For 10 crystals of three elements I calculated the elastic constant C12 and shear modulus with PET-OMAD-S, running the calculations in UPET. The results are in the table that follows.

| crystal | structure | C12 (GPa) | shear modulus (GPa) |
|---|---|---|---|
| Na3BiSe4 | I-43m | 16.8 | 7 |
| BaSrCd10 | P6/mmm | 28.4 | 24 |
| TiBeSi | P6_3/mmc | 44.1 | 81 |
| AuPd2Te6 | P-31m | 50.2 | 30 |
| LiZn2Au | Heusler | 88.7 | 22 |
| Pd2BiAs | P-6m2 | 112.9 | 12 |
| ZnCu6Ge | P-6m2 | 116.5 | 45 |
| TiTaAl2 | I4/mmm | 125.0 | 72 |
| TiNb2N3 | P-6m2 | 152.6 | 174 |
| WMoN2 | P-3m1 | 250.6 | 208 |

Of all the crystals here, WMoN2 has the highest elastic constant C12 (250.6 GPa), while Na3BiSe4 has the lowest (16.8 GPa). On the whole, the shear modulus is higher where the elastic constant C12 is higher, though not in every case. The tendency does not hold for Pd2BiAs and TiBeSi. The elastic constant C12 of Pd2BiAs is 112.9 GPa and that of TiBeSi is 44.1 GPa, but the shear modulus of Pd2BiAs, 12 GPa, is lower than the 81 GPa of TiBeSi.